Here are 9 crystals that contain calcium. Their band gap, maximum zone-centre phonon frequency without LO shift, elastic constant C33 and elastic constant C44 were calculated with PBEsol in the unnamed plane-wave code.

| crystal | structure | band gap (eV) | max. phonon at Γ, no LO shift (cm⁻¹) | C33 (GPa) | C44 (GPa) |
|---|---|---|---|---|---|
| CaCdSnH2 | P3m1 | 0.0 | 1278.6 | 47.21 | 25 |
| CaCu2 | I4/mmm | 0.0 | 217.7 | 108.84 | 29 |
| CaB3C3 | R3m | 0.0 | 1227.5 | 240.55 | 56 |
| CaGe3Se2S2 | P4/mmm | 0.0 | 280.8 | 173.08 | 26 |
| Ca6As3P | R-3m | 0.9 | 265.9 | 69.89 | 20 |
| CaLiP | P-62m | 1.3 | 399.2 | 127.36 | 52 |
| Ca3MgO4 | P4/mmm | 3.7 | 591.0 | 236.49 | 84 |
| CaWO4 | I4_1/a | 4.1 | 906.0 | 129.18 | 29 |
| Ca2PbF6 | P-3m1 | 4.7 | 387.7 | 123.63 | 40 |

The elastic constant C33 and the elastic constant C44 tend to move together: higher elastic constant C33, higher elastic constant C44. One exception is CaGe3Se2S2. Its elastic constant C33 is higher than that of Ca2PbF6 (173.08 GPa vs 123.63 GPa), but its elastic constant C44 is lower (26 GPa vs 40 GPa). CaB3C3 tops the table in elastic constant C33 with 240.55 GPa, while CaCdSnH2 sits at the bottom with 47.21 GPa.